# Calculated substitution energy and gap between filled and empty levels of point defects in crystals that contain silicon

Table 1 lists the substitution energy and gap between filled and empty levels of 9 point defects in crystals that contain silicon. I calculated all values with r2SCAN in the unnamed code.

| crystal | crystal structure | defect | substitution energy (eV) | gap between filled and empty levels (eV) |
|---|---|---|---|---|
| ZrSiO4 | I4_1/amd | B-doped, cell of 48 atoms | 4.23 | 0.295 |
| BaSi2 | Pnma | Au-doped, cell of 48 atoms | 0.85 | 0.379 |
| SiC | wurtzite | N-doped, cell of 36 atoms | 0.79 | 0.000 |
| Ba2SiTe4 | P2_1/m | Sr-doped, cell of 28 atoms | 0.56 | 1.467 |
| Si3Ge | P-4m2 | P-doped, cell of 32 atoms | 0.42 | 0.000 |
| Si | Ia-3 | Ga-doped, cell of 64 atoms | 0.37 | 0.000 |
| RuSi | P2_13 | Tc-doped, cell of 32 atoms | 0.36 | 0.000 |
| SiGe | P2_1 | Ga-doped, cell of 32 atoms | 0.32 | 0.000 |
| Si2Ge2Sn | R3m | Al-doped, cell of 30 atoms | −0.18 | 0.000 |

- On the whole, the gap between filled and empty levels rises with the substitution energy: where the substitution energy is higher, the gap between filled and empty levels is mostly larger too.
- I find a departure from this tendency in B-doped ZrSiO4 and Sr-doped Ba2SiTe4. The substitution energy is 4.23 eV for B-doped ZrSiO4 and 0.56 eV for Sr-doped Ba2SiTe4, so it is higher for B-doped ZrSiO4, yet the gap between filled and empty levels of B-doped ZrSiO4, 0.295 eV, is smaller than the 1.467 eV of Sr-doped Ba2SiTe4.
- The substitution energy ranges from −0.18 eV for Al-doped Si2Ge2Sn to 4.23 eV for B-doped ZrSiO4.

Each defect is treated as neutral, and atoms exchanged in forming it are referred to the pure elements.